## Crystals that contain tellurium: elastic constant C11 and effective hole mass

Listed below are 15 crystals that contain tellurium together with their elastic constant C11 and effective hole mass. All values were calculated with PBEsol using VASP.

```
crystal             C11 (GPa)  hole mass (mₑ)
Pb2TeS (R-3m)           89.29             0.1
CdCu2SiTe4 (I-42m)      75.99             0.1
NaLiHgTe2 (P-4m2)       49.20             0.2
Zn4Te3Se (P-4m2)        92.89             0.2
MgZnCd3Te5 (R3m)        64.26             0.2
MgCd2Te2Se (P3m1)       66.24             0.2
MgCd3Te4 (P-43m)        50.37             0.2
Al2HgTe4 (I-4)          44.88             0.2
MgZn2TeSe2 (P3m1)       86.72             0.2
Na2Cd3Te4 (P-43m)       40.62             0.2
KLuTe2 (R-3m)           61.43             0.3
ZnBeTe2 (P3m1)          94.79             0.3
NaMgCuTe2 (P-4m2)       67.03             0.3
Mg2AlCuTe4 (I-42m)      58.03             0.4
Al2CdTe4 (P-42m)        50.45             0.6
```

Between elastic constant C11 and effective hole mass, no clear connection can be made out for these crystals. The mean elastic constant C11 is 84.67 GPa for the 4 crystals that contain zinc and 59.41 GPa for all others. Although the elastic constant C11 is nearly the same for MgCd3Te4 (50.37 GPa) and Al2CdTe4 (50.45 GPa), their effective hole mass is not: 0.2 mₑ for MgCd3Te4, 0.6 mₑ for Al2CdTe4.

It should be kept in mind that some of these crystals exist only on paper. Calculations of this kind do not establish whether they can be made.